We calculated the longitudinal speed of sound, bulk modulus and elastic constant C44 of 17 crystals that contain indium using LDA as implemented in GPAW, and the results are collected in the following table.

| crystal | structure | longitudinal speed of sound (km/s) | bulk modulus (GPa) | C44 (GPa) |
|---|---|---|---|---|
| AlInBi2 | P-4m2 | 3.132 | 43 | 24.78 |
| AlInCdSe4 | I-4 | 3.516 | 39 | 28.22 |
| In4SbAs3 | P-43m | 3.930 | 55 | 33.86 |
| In3SbAs2 | I-4m2 | 3.931 | 56 | 33.89 |
| In2SbP | P-4m2 | 4.094 | 57 | 33.90 |
| AlIn2SbAs2 | P3m1 | 4.223 | 59 | 25.22 |
| In4SbP3 | I-42m | 4.470 | 64 | 40.71 |
| InNi | CsCl type | 4.667 | 155 | 76.12 |
| AlInAs2 | R3m | 4.801 | 68 | 29.95 |
| InP | wurtzite | 4.879 | 72 | 27.98 |
| InP | zinc blende | 4.895 | 72 | 46.07 |
| GaInP2 | P-4m2 | 5.460 | 81 | 54.53 |
| InN | zinc blende | 5.566 | 148 | 84.65 |
| InN | wurtzite | 5.598 | 148 | 50.57 |
| Y2InN3 | P-3m1 | 6.786 | 185 | 87.31 |
| Ti3InC | Pm-3m | 7.028 | 172 | 88.62 |
| AlInO3 | R32 | 7.511 | 218 | 89.04 |

Across the table, the longitudinal speed of sound generally follows the bulk modulus: where the bulk modulus is higher, the longitudinal speed of sound is usually higher too. Not all pairs follow the trend. For InNi, the bulk modulus is higher than for InP (zinc blende) (155 GPa against 72 GPa), while the longitudinal speed of sound of InNi (4.667 km/s) is lower than that of InP (zinc blende) (4.895 km/s). The highest bulk modulus in the table is found for AlInO3, at 218 GPa, and the lowest for AlInCdSe4, at 39 GPa.